Computed values of electron affinity and minimum direct gap for single layers

This table presents the electron affinity and minimum direct gap of 11 single layers. The values were computed with HSE06@PBE using GPAW. The atomic positions and cell shapes had been optimized beforehand with PBE+D3(BJ).

| crystal | electron affinity (eV) | minimum direct gap (eV) |
|---|---|---|
| CdBiClO2 | 3.5 | 4.4 |
| SrH4O3 | 1.1 | 6.1 |
| AgNO2 | 4.6 | 3.5 |
| Si2CO2 | 4.0 | 4.1 |
| Cd2HgCl6 | 4.4 | 4.2 |
| AlClO | 1.5 | 7.5 |
| MgH2O2 | 1.0 | 5.0 |
| HfS2 | 4.8 | 3.2 |
| SiS2 | 2.8 | 4.6 |
| LiInI2Br2 | 4.8 | 2.7 |
| Ge2CO2 | 5.4 | 3.1 |

As a rule, those crystals whose electron affinity is larger have a minimum direct gap that is smaller. Not every crystal fits. AlClO has a larger electron affinity than MgH2O2 (1.5 eV against 1.0 eV), but a larger minimum direct gap (7.5 eV against 5.0 eV).